Elemental crystals, calculated density of states near the Fermi level and Fermi velocity

The table lists density of states near the Fermi level and Fermi velocity for 10 elemental crystals, calculated with PBE+SOC in FLEUR MaX-R8.1. The structures used here were relaxed with PBE in advance.

| crystal | DOS within 0.2 eV of the Fermi level (states/eV per atom) | mean Fermi velocity (×10⁵ m/s) |
|---|---|---|
| Ti (bcc) | 2.307 | 2.948 |
| Pd (fcc) | 2.174 | 2.732 |
| Lu (hcp) | 1.738 | 2.824 |
| Nb (bcc) | 1.551 | 5.488 |
| Ta (bcc) | 1.407 | 5.722 |
| Mo (bcc) | 0.624 | 7.715 |
| Sn (I4_1/amd) | 0.496 | 12.100 |
| In (bcc) | 0.491 | 13.979 |
| In (P6_3/mmc) | 0.482 | 11.310 |
| Ag (bcc) | 0.292 | 13.657 |

- Density of states near the Fermi level ranges from 0.292 states/eV per atom for Ag to 2.307 states/eV per atom for Ti.
- A higher density of states near the Fermi level tends to go with a lower Fermi velocity.
- Compare Ti with Pd. With 2.307 states/eV per atom, Ti has the higher density of states near the Fermi level (against 2.174 states/eV per atom), yet its Fermi velocity of 2.948 ×10⁵ m/s is higher than the 2.732 ×10⁵ m/s of Pd.